A table of films that contain indium with their ionisation energy and electron affinity

The following table collects the ionisation energy and electron affinity for 9 films that contain indium. Every entry comes from a calculation with RPBE in SIESTA. The atomic positions and cell shapes were taken from a relaxation with PBEsol.

| crystal | crystal structure | film | ionisation energy (eV) | electron affinity (eV) |
|---|---|---|---|---|
| InCu3O2(0001) | R-3m | 13.0 Å | 4.1 | 3.8 |
| GaInAs2(11-20) | R3m | 8.3 Å | 4.8 | 3.5 |
| AlIn2AsP2(11-20) | P3m1 | 4.1 Å | 5.3 | 3.4 |
| In4AsP2N(11-20) | R3m | 10.1 Å | 4.9 | 4.3 |
| AlInO3(010) | Cc | 6.1 Å | 6.3 | 4.1 |
| YSc2InN4(100) | I-4m2 | 9.3 Å | 3.3 | 2.2 |
| ScGaInN3(11-20) | P3m1 | 6.3 Å | 4.2 | 4.1 |
| AlInSbP(11-20) | R3m | 6.3 Å | 4.7 | 4.6 |
| Ga4InSb5(11-20) | R3m | 6.6 Å | 4.4 | 4.3 |

The electron affinity ranges from 2.2 eV for YSc2InN4(100) up to 4.6 eV for AlInSbP(11-20). In this set of crystals, knowing the ionisation energy tells us little about the electron affinity.